This report covers 9 crystals of space group R-3m. Their band gaps were obtained from PBE0@PBE calculations carried out in GPAW and are given in the following table. Before the present calculations, r2SCAN had been used to relax the crystal structures. Unlike the other columns, the mean atomic mass was not calculated but derived from the formula.

| crystal | band gap (eV) | mean atomic mass (u) |
|---|---|---|
| K4CdP2 | 2.12 | 47.25 |
| ZrGeO4 | 3.73 | 37.98 |
| Sr3P2O8 | 8.23 | 34.83 |
| MgGeN2 | 4.38 | 31.24 |
| K4ZnAs2 | 2.00 | 53.09 |
| Y4Zr3HfO14 | 5.44 | 46.90 |
| K4HgP2 | 2.26 | 59.85 |
| Ca2PI | 3.23 | 59.51 |
| K4ZnP2 | 2.28 | 40.53 |

The band gap ranges from 2.00 eV for K4ZnAs2 to 8.23 eV for Sr3P2O8. Where the band gap is larger, the mean atomic mass is usually lower. Y4Zr3HfO14 and ZrGeO4 form an exception: the larger band gap belongs to Y4Zr3HfO14 (5.44 eV, compared with 3.73 eV), whereas its mean atomic mass (46.90 u) is higher than that of ZrGeO4 (37.98 u). An almost identical band gap, 2.26 eV for K4HgP2 and 2.28 eV for K4ZnP2, does not lead to a similar mean atomic mass. The values are 59.85 u and 40.53 u.